Calculated surface energy and density of states near the Fermi level of films that contain carbon

Calculations with r2SCAN in the unnamed code gave the surface energy and density of states near the Fermi level shown here. The set covers 19 films that contain carbon.

\begin{tabular}{lrrrr}
\hline
crystal & crystal structure & film & surface energy (J/m²) & DOS within 0.2 eV of the Fermi level (states/eV per atom) \\
\hline
TiC(001) & rock salt & 6.4 Å & 1.8 & 0.17 \\
Si3C(11-20) & R3m & 8.5 Å & 1.0 & 0.21 \\
HfTaNbC3(110) & I4mm & 9.0 Å & 1.6 & 0.23 \\
TaC(110) & zinc blende & 8.5 Å & 2.4 & 0.25 \\
In2CO(11-20) & P3m1 & 5.6 Å & 1.1 & 0.28 \\
ScIn3C3(11-20) & P-6m2 & 7.6 Å & -0.2 & 0.34 \\
MoSiC2(11-20) & P3m1 & 9.4 Å & 2.0 & 0.34 \\
Si3SnC2(11-20) & P3m1 & 5.3 Å & 0.9 & 0.35 \\
HfTa2NbC4(010) & C2/m & 6.3 Å & 3.5 & 0.41 \\
V3Al2WC2(11-20) & P3m1 & 4.4 Å & 2.8 & 0.42 \\
NbSiC2(10-10) & P6\_3mc & 5.5 Å & 1.7 & 0.43 \\
Ti3CN2(10-10) & P-3m1 & 5.2 Å & 3.2 & 0.43 \\
Ti2CN(10-10) & R-3m & 4.3 Å & 3.5 & 0.47 \\
W2C(010) & Pbcn & 9.1 Å & 3.2 & 0.49 \\
Ta2NbC3(001) & Immm & 4.7 Å & 3.7 & 0.58 \\
Ta2C(001) & Fd-3m & 4.4 Å & 2.4 & 0.59 \\
TaV2MoC4(010) & C2/m & 6.0 Å & 3.0 & 0.61 \\
Hf6Al2CN(110) & C2/m & 12.7 Å & 2.4 & 0.67 \\
V2C(11-20) & CdI2 type & 7.1 Å & 3.7 & 0.90 \\
\hline
\end{tabular}

Top of the range in density of states near the Fermi level: V2C(11-20), 0.90 states/eV per atom. Bottom: TiC(001), 0.17 states/eV per atom. A higher density of states near the Fermi level usually goes with a higher surface energy in this table. Not all pairs follow the trend. Ta2C(001) has a higher density of states near the Fermi level than HfTa2NbC4(010) (0.59 states/eV per atom vs. 0.41 states/eV per atom). Its surface energy is lower, though: 2.4 J/m² vs. 3.5 J/m². Likewise, ScIn3C3(11-20) does not follow the tendency when set against TiC(001). Its density of states near the Fermi level is 0.34 states/eV per atom, while TiC(001) has 0.17 states/eV per atom. So ScIn3C3(11-20) has the higher density of states near the Fermi level. Its surface energy of -0.2 J/m² is still lower than the 1.8 J/m² of TiC(001). Among the 3 crystals that contain vanadium, the mean density of states near the Fermi level is 0.64 states/eV per atom. Among the others it is 0.39 states/eV per atom.